### A table of net spin moments per atom for crystals that contain nitrogen

Using VASP 6.6.1 with optB88-vdW, I calculated the net spin moments per atom of 6 crystals that contain nitrogen, and these are the values. The crystal structures had been relaxed with PBEsol before these calculations. The mean atomic mass is not a calculated result but follows from the formula.

```
crystal             mean atomic mass (u)  net moment per atom (μB)
Mn3Co3Ni2N2 (Pmmm)                 48.70                     1.104
Fe2N (P-31m)                       41.90                     0.890
Co2NF (R3m)                        37.72                     0.479
VCo3N (P4/mmm)                     48.35                     0.467
VNF (Cmmm)                         27.98                     0.213
Co5N8 (F-43m)                      31.29                     0.080
```

The net spin moment per atom ranges from 0.080 μB for Co5N8 to 1.104 μB for Mn3Co3Ni2N2. The mean atomic mass and the net spin moment per atom tend to go together: a higher mean atomic mass mostly comes with a larger net spin moment per atom. VCo3N and Fe2N go against this. VCo3N has the higher mean atomic mass of the two (48.35 u against 41.90 u), but its net spin moment per atom of 0.467 μB is smaller than the 0.890 μB of Fe2N.